For 6 sheets that contain tellurium, the effective electron mass and electron affinity were calculated with HSE06+D3 in VASP 6.6.1, and the results are collected below.

| crystal | form | electron mass (mₑ) | electron affinity (eV) |
|---|---|---|---|
| YSiTe3 | 3 layers | 0.317 | 4.59 |
| InSiTe3 | 3 layers | 0.277 | 4.41 |
| In2TeSe | 2 layers | 0.157 | 4.40 |
| Bi2Te3 | single layer | 0.098 | 4.35 |
| As2Te2S | 2 layers | 0.091 | 3.86 |
| SiBiTe3 | 2 layers | 0.126 | 3.82 |

Among these crystals, SiBiTe3 has the smallest electron affinity, 3.82 eV, and YSiTe3 the largest, 4.59 eV. On the whole, the effective electron mass is larger where the electron affinity is larger, although the rule is not strict. One exception is Bi2Te3, which has a larger electron affinity than SiBiTe3 (4.35 eV against 3.82 eV) but a smaller effective electron mass (0.098 mₑ against 0.126 mₑ). Although the electron affinity of InSiTe3 (4.41 eV) is close to that of In2TeSe (4.40 eV), their effective electron masses differ clearly: 0.277 mₑ against 0.157 mₑ.